## Results for films with (010) faces: electron affinity and minimum direct gap

For 13 films with (010) faces, I calculated the electron affinity and minimum direct gap with PBE+D3, using CP2K. The values are collected below. Before these calculations, the structures were relaxed with a different method, PBE.

```
crystal,crystal structure,film,electron affinity (eV),minimum direct gap (eV)
Bi3SbTe5Se(010),Cm,4.3 Å,3.50,1.5
KSb(010),P2_1/c,7.1 Å,2.92,0.3
GaInS3(010),Cm,7.7 Å,4.43,1.9
SiCO4(010),Cc,11.7 Å,5.44,3.0
Cd3HgSe2S2(010),Cm,4.3 Å,3.88,2.1
BaSeS(010),Cc,4.9 Å,3.83,1.6
GaInAsP(010),Cm,8.2 Å,3.94,1.3
SiO2(010),Pna2_1,7.1 Å,4.24,3.9
Al2Ga2InAs5(010),Cm,8.2 Å,3.95,1.3
BaCa2F6(010),Immm,5.8 Å,2.00,5.1
Ag2O3(010),Fdd2,6.5 Å,6.81,0.3
Al5Ga5In5As9P6(010),–,"10 Å, P at the surface",4.31,0.9
CuSbS2(010),Pnma,7.7 Å,4.34,1.1
```

Comparing the minimum direct gap with the electron affinity across the table, no consistent relation emerges. A mean electron affinity of 5.50 eV is found for the 3 crystals that contain oxygen, compared with 3.71 eV for the remainder.